## Crystals that contain carbon and their calculated formation energy, volume per atom and density of states near the Fermi level

The following table gives calculated values of formation energy, volume per atom and density of states near the Fermi level for 16 crystals that contain carbon. The calculations were carried out in SIESTA at the LDA level.

```
crystal	formation energy (eV/atom)	volume per atom (Å³)	DOS within 0.2 eV of the Fermi level (states/eV per atom)
Au4GeC2 (R3m)	1.199	15.2	0.404
Al2Au2C3 (R3m)	0.893	12.9	0.411
Si3GePb2C4 (R3m)	0.491	15.0	0.183
TaSi3C4 (P3m1)	-0.050	11.2	0.369
Mo2SiC (P-6m2)	-0.169	12.1	0.381
TaAlMoC (P6_3mc)	-0.411	13.4	0.401
NbVSiC (R3m)	-0.478	12.5	0.893
Sc3RuC4 (Immm)	-0.604	11.0	0.334
Ti2Ru2CN (I-4m2)	-0.613	11.2	0.680
Hf2VWC4 (C2/m)	-0.678	10.6	0.351
Hf2TiWC4 (C2/m)	-0.828	10.8	0.296
Nb2WCN2 (Immm)	-0.965	10.4	0.472
HfC (rock salt)	-1.089	12.0	0.143
Ta2CN (C2/m)	-1.173	10.6	0.295
Ta2VCN2 (Amm2)	-1.277	10.7	0.203
ZrNb2CN2 (P3m1)	-1.505	11.0	0.401
```

As a rule, though not without exceptions, the crystals with a higher formation energy are also those with a larger volume per atom. One pair that departs from this trend is Hf2VWC4 and ZrNb2CN2. Although the formation energy of Hf2VWC4 is higher (-0.678 eV/atom compared with -1.505 eV/atom), its volume per atom of 10.6 Å³ is smaller than the 11.0 Å³ found for ZrNb2CN2. The 5 crystals that contain nitrogen have a mean volume per atom of 10.8 Å³, while the remaining crystals average 12.4 Å³. Of all the crystals listed, Au4GeC2 shows the largest volume per atom (15.2 Å³) and Nb2WCN2 the smallest (10.4 Å³).